**Results for crystals of space group P-6m2: maximum atomic spin moment and band gap**

In the table below are the maximum atomic spin moment and band gap of 7 crystals of space group P-6m2. These values were not taken from elsewhere but calculated by us with PBE+rVV10L in VASP. The geometries entering these calculations come from an earlier relaxation with PBE. The mean atomic mass depends only on the formula, so it is not an outcome of the calculations.

| crystal | max. spin moment of an atom (μB) | band gap (eV) | mean atomic mass (u) |
|---|---|---|---|
| Mn2BiCl | 4.0 | 0.2 | 89 |
| Mn2SbCl | 4.0 | 0.5 | 67 |
| Mn2AsCl | 3.9 | 0.6 | 55 |
| Mn2PCl | 3.7 | 0.4 | 44 |
| CoCu2Se3 | 1.7 | 0.0 | 70 |
| MnAl9CdMo | 1.3 | 0.0 | 42 |
| NiCu2Se3 | 0.4 | 0.0 | 70 |

There is a general tendency for the maximum atomic spin moment to be larger where the band gap is larger, even if not every crystal follows it. Against this trend, Mn2AsCl combines a larger band gap than Mn2BiCl (0.6 eV versus 0.2 eV) with a maximum atomic spin moment that is smaller (3.9 μB versus 4.0 μB).